This table gives the Drude plasma energy and density of states near the Fermi level of 13 crystals that contain silver. The values come from PBEsol calculations run in the unnamed code.

| crystal | structure | Drude plasma energy (eV) | DOS within 0.2 eV of the Fermi level (states/eV per atom) |
|---|---|---|---|
| In3Ag | P-6m2 | 8.6 | 0.389 |
| InCuAg2 | I4/mmm | 8.6 | 0.299 |
| CuAg | WC type | 8.6 | 0.309 |
| AlCu2Ag | P4mm | 8.2 | 0.266 |
| AgSn3 | P-3m1 | 8.1 | 0.494 |
| In3CuAg | P3m1 | 7.3 | 0.360 |
| AgPt | WC type | 7.0 | 0.404 |
| Cu3AgPt2 | P3m1 | 6.9 | 0.360 |
| TiAl2Ag | I-4m2 | 4.6 | 0.761 |
| AgPt | I4_1/amd | 4.3 | 0.721 |
| TiGa2Ag | P3m1 | 3.6 | 0.832 |
| Cu2AgIr | I-4m2 | 3.0 | 0.706 |
| Sc3AgN | Pm-3m | 2.3 | 1.452 |

The largest value of the density of states near the Fermi level is 1.452 states/eV per atom, for Sc3AgN. The smallest is 0.266 states/eV per atom, for AlCu2Ag. As a rule, a higher Drude plasma energy comes with a lower density of states near the Fermi level. The trend is clear but not strict.

AgSn3 and Cu3AgPt2 form an exception. The Drude plasma energy of AgSn3 is 8.1 eV, against 6.9 eV for Cu3AgPt2. The density of states near the Fermi level of AgSn3 is 0.494 states/eV per atom, which is higher than the 0.360 states/eV per atom of Cu3AgPt2. The 6 crystals that contain copper have a mean density of states near the Fermi level of 0.383 states/eV per atom. The other crystals have a mean of 0.722 states/eV per atom.